Comparison of crystals of three elements by maximum zone-centre phonon frequency without LO shift and volume per atom

We calculated the maximum zone-centre phonon frequency without LO shift and volume per atom of 12 crystals of three elements with PBEsol in the unnamed code and list the results below.

```
crystal                    max. phonon at Γ, no LO shift (cm⁻¹)  volume per atom (Å³)
Zn2GeO3 (P3m1)                                              497                 13.08
Ga5Sb3As2 (Imm2)                                            250                 26.08
Cd4SeS3 (Pm)                                                291                 25.52
TaAlO4 (Pbcn)                                               852                 10.02
LiScO2 (P6_3/mmc)                                           915                 12.33
ThPd2H2 (P6/mmm)                                           1362                 13.20
ZrNb2Re (P2/m)                                              227                 17.39
TaNbMo2 (P2/m)                                              242                 16.32
KCdSb (P4/nmm)                                              144                 31.13
SrSiO3 (cubic perovskite)                                   623                  9.74
Ca2In2O5 (I4/mmm)                                           910                 14.82
NbCoRu (Imma)                                               342                 13.72
```

- The maximum zone-centre phonon frequency without LO shift broadly decreases as the volume per atom increases across the table.
- Compared with SrSiO3, ThPd2H2 has a larger volume per atom (13.20 Å³ against 9.74 Å³) but a higher maximum zone-centre phonon frequency without LO shift (1362 cm⁻¹ against 623 cm⁻¹), contrary to the trend.
- No crystal in the table exceeds KCdSb in volume per atom, at 31.13 Å³, and none falls below SrSiO3, at 9.74 Å³.
- Although the volume per atom is almost equal for the two crystals (13.08 Å³ for Zn2GeO3, 13.20 Å³ for ThPd2H2), they differ clearly in maximum zone-centre phonon frequency without LO shift (497 cm⁻¹ against 1362 cm⁻¹).